**Calculated maximum gap near the Fermi level and maximum atomic spin moment of point defects in crystals that contain tin**

The table lists the maximum gap near the Fermi level and maximum atomic spin moment of 11 point defects in crystals that contain tin, calculated with LAK in VASP 6.6.1. All calculations use structures relaxed beforehand with PBEsol.

| crystal | crystal structure | defect | max. gap near the Fermi level (eV) | max. spin moment of an atom (μB) |
|---|---|---|---|---|
| Sn3N4 | P31c | Sn vacancy (site 1 of 2), cell of 27 atoms | 0.589 | 0.9 |
| Cu2ZnSnS4 | I-4 | Co-doped, cell of 32 atoms | 0.700 | 2.1 |
| ZrSn3S8 | R-3m | P-doped, cell of 24 atoms | 0.723 | 0.3 |
| Sr2SnS4 | Ama2 | 12.5% Cl | 1.026 | 0.4 |
| Si2Ge3SnN8 | Pm | Ge vacancy (site 2 of 3), cell of 27 atoms | 1.141 | 0.7 |
| Ge3Sn3N8 | R3 | C-doped, cell of 28 atoms | 1.467 | 0.4 |
| Si2SnO6 | C2/c | Si vacancy, cell of 35 atoms | 1.767 | 1.1 |
| GeSnO4 | Cmmm | Ge vacancy, cell of 23 atoms | 2.266 | 0.5 |
| Ba2SrSn3O9 | P4/mmm | Ga-doped, cell of 30 atoms | 2.317 | 0.1 |
| Mg2SiSnN4 | I-4 | In-doped, cell of 32 atoms | 2.441 | 0.1 |
| Hf2SiSnO8 | I-4m2 | Y-doped, cell of 24 atoms | 4.105 | 0.1 |

In general, the maximum gap near the Fermi level falls as the maximum atomic spin moment rises, although not in every case. Counter to this tendency, the maximum gap near the Fermi level of the Si vacancy in Si2SnO6 (1.767 eV) is larger than that of P-doped ZrSn3S8 (0.723 eV), even though the maximum atomic spin moment of the Si vacancy in Si2SnO6 is larger (1.1 μB vs 0.3 μB). The maximum gap near the Fermi level ranges from 0.589 eV for the Sn vacancy in Sn3N4 to 4.105 eV for Y-doped Hf2SiSnO8.